# Films with (110) faces: mean nearest-neighbour distance, electron affinity and ionisation energy

This table holds calculated mean nearest-neighbour distance, electron affinity and ionisation energy for 11 films with (110) faces. The calculations used PBEsol as implemented in the unnamed plane-wave code.

```
crystal,crystal structure,film,mean nearest-neighbour distance (Å),electron affinity (eV),ionisation energy (eV)
SrCl2(110),fluorite,17.1 Å,2.9367,1.490,6.2
SnSeS(110),Imma,5.3 Å,2.5192,4.706,5.7
KF(110),rock salt,15.0 Å,2.5922,0.816,5.6
Mn2As2O7(110),C2/m,10.4 Å,1.7681,4.643,5.3
Ga2AsP(110),I-42d,13.7 Å,2.3670,4.352,5.1
ZnCuO2(110),Pmma,7.9 Å,1.8826,4.715,4.8
CdSn4Se5(110),I4/m,13.2 Å,2.7377,3.850,4.2
Mg2Ge(110),antifluorite,11.2 Å,2.7226,3.838,3.9
ScNiSb(110),half-Heusler,19.2 Å,2.5661,3.820,3.9
ScPdSb(110),half-Heusler,8.9 Å,2.6438,3.791,3.9
Sr2ZnAsP(110),Cmc2_1,8.2 Å,2.5717,1.968,3.0
```

The largest mean nearest-neighbour distance belongs to SrCl2(110), at 2.9367 Å. The smallest mean nearest-neighbour distance belongs to Mn2As2O7(110), at 1.7681 Å. Where the mean nearest-neighbour distance is larger, the electron affinity is usually smaller.

One case against the trend: for CdSn4Se5(110) the mean nearest-neighbour distance is 2.7377 Å and the electron affinity is 3.850 eV, for Sr2ZnAsP(110) the mean nearest-neighbour distance is 2.5717 Å and the electron affinity is 1.968 eV. The larger mean nearest-neighbour distance here comes with the larger electron affinity. Likewise, Mg2Ge(110) has a larger mean nearest-neighbour distance than KF(110) (2.7226 Å, 2.5922 Å), and still its electron affinity of 3.838 eV is larger than the 0.816 eV found for KF(110).